Maximum atomic spin moment and formation energy for a set of crystals that contain oxygen

We calculated the maximum atomic spin moment and formation energy of 9 crystals that contain oxygen. The method was PBE+U, and the program was VASP 6.6.1. The results fill the table below.

```json
[
  {"crystal": "LaVO4", "structure": "I4_1/amd", "max. spin moment of an atom (μB)": 0.0, "formation energy (eV/atom)": -3.23},
  {"crystal": "Li2V4O9", "structure": "C2/c", "max. spin moment of an atom (μB)": 1.1, "formation energy (eV/atom)": -2.46},
  {"crystal": "Sr4TaVO8", "structure": "Cmmm", "max. spin moment of an atom (μB)": 1.8, "formation energy (eV/atom)": -3.23},
  {"crystal": "Cr2Cd3Si4O14", "structure": "C2", "max. spin moment of an atom (μB)": 2.9, "formation energy (eV/atom)": -2.39},
  {"crystal": "FeCuPO4", "structure": "Pnma", "max. spin moment of an atom (μB)": 3.8, "formation energy (eV/atom)": -1.89},
  {"crystal": "CsMnMo2O8", "structure": "P-1", "max. spin moment of an atom (μB)": 3.8, "formation energy (eV/atom)": -2.14},
  {"crystal": "Sr3V2FeO9", "structure": "P-3m1", "max. spin moment of an atom (μB)": 4.2, "formation energy (eV/atom)": -2.74},
  {"crystal": "Li4Cr3FeO8", "structure": "C2", "max. spin moment of an atom (μB)": 4.3, "formation energy (eV/atom)": -2.30},
  {"crystal": "Fe7SbO12", "structure": "Cm", "max. spin moment of an atom (μB)": 4.3, "formation energy (eV/atom)": -1.59}
]
```

As a rule, the maximum atomic spin moment goes up with the formation energy. It is a tendency, not a law. Cr2Cd3Si4O14 and Sr3V2FeO9 go against the trend. The formation energy is -2.39 eV/atom for Cr2Cd3Si4O14 and -2.74 eV/atom for Sr3V2FeO9. But the maximum atomic spin moment is 2.9 μB for Cr2Cd3Si4O14 and 4.2 μB for Sr3V2FeO9, so it is smaller for Cr2Cd3Si4O14. The 4 crystals that contain vanadium have a mean formation energy of -2.92 eV/atom. The others average -2.06 eV/atom.